Using the unnamed code, we computed the maximum gap near the Fermi level and maximum atomic spin moment of 10 point defects in crystals that contain oxygen at the r2SCAN+rVV10 level. The results are listed in the table. Prior to these calculations, the crystal structures were relaxed with r2SCAN.

```
crystal     crystal structure                                       defect  max. gap near the Fermi level (eV)  max. spin moment of an atom (μB)
SiGe3O8                    C2   Ge vacancy (site 2 of 2), cell of 23 atoms                               1.981                              0.85
AlHO2                    Pa-3                    P-doped, cell of 32 atoms                               2.294                              0.18
MgZnO2                   P3m1   Zn vacancy (site 3 of 3), cell of 47 atoms                               3.093                              0.28
Sr4SnO6                  R-3c                   In-doped, cell of 44 atoms                               3.603                              0.12
ZnWO4                    P2/c                    P-doped, cell of 24 atoms                               1.234                              0.32
Sc2AlInO6                  R3                   Cd-doped, cell of 40 atoms                               3.764                              0.13
BiVO4                  I4_1/a  middle pair of Cl dopants, cell of 24 atoms                               1.454                              0.70
GeNi2O4                spinel                   Bi-doped, cell of 28 atoms                               1.754                              1.66
MgCdSiSnO6                 R3                 Mg vacancy, cell of 69 atoms                               2.993                              0.12
SrSnO3                   Imma                    V-doped, cell of 30 atoms                               1.502                              0.86
```

- The maximum gap near the Fermi level ranges from 1.234 eV for P-doped ZnWO4 to 3.764 eV for Cd-doped Sc2AlInO6.
- In general, the maximum gap near the Fermi level decreases as the maximum atomic spin moment increases, so that a larger maximum atomic spin moment mostly goes with a smaller maximum gap near the Fermi level.
- Comparing Bi-doped GeNi2O4 and P-doped ZnWO4 shows a deviation from this behaviour, since Bi-doped GeNi2O4 combines a larger maximum atomic spin moment (1.66 μB against 0.32 μB) with a maximum gap near the Fermi level that is larger (1.754 eV against 1.234 eV).